Fermi velocity and density of states near the Fermi level for a set of crystals of space group P4mm

Calculated Fermi velocity and density of states near the Fermi level are given for 6 crystals of space group P4mm, using LDA as implemented in Quantum ESPRESSO 7.5. Geometry relaxation had been carried out with PBEsol before these calculations. The mean atomic mass is not a calculated result but follows from the formula.

```
crystal   mean Fermi velocity (×10⁵ m/s)  mean atomic mass (u)  DOS within 0.2 eV of the Fermi level (states/eV per atom)
Ta2CuRu                            3.930                131.63                                                      0.494
Nb2CuRu                            3.437                 87.61                                                      0.683
CoCu2Mo                            3.182                 70.49                                                      0.730
Ti2CuRu                            2.781                 65.09                                                      0.920
CuRuMo2                            2.594                 89.13                                                      1.018
CoRuSiGe                           2.439                 65.18                                                      0.698
```

Where the density of states near the Fermi level is higher, the Fermi velocity is usually lower. This does not hold for Ti2CuRu and CoRuSiGe: Ti2CuRu has the higher density of states near the Fermi level (0.920 states/eV per atom against 0.698 states/eV per atom), but its Fermi velocity is higher (2.781 ×10⁵ m/s against 2.439 ×10⁵ m/s). Densities of states near the Fermi level range from 0.494 states/eV per atom for Ta2CuRu to 1.018 states/eV per atom for CuRuMo2.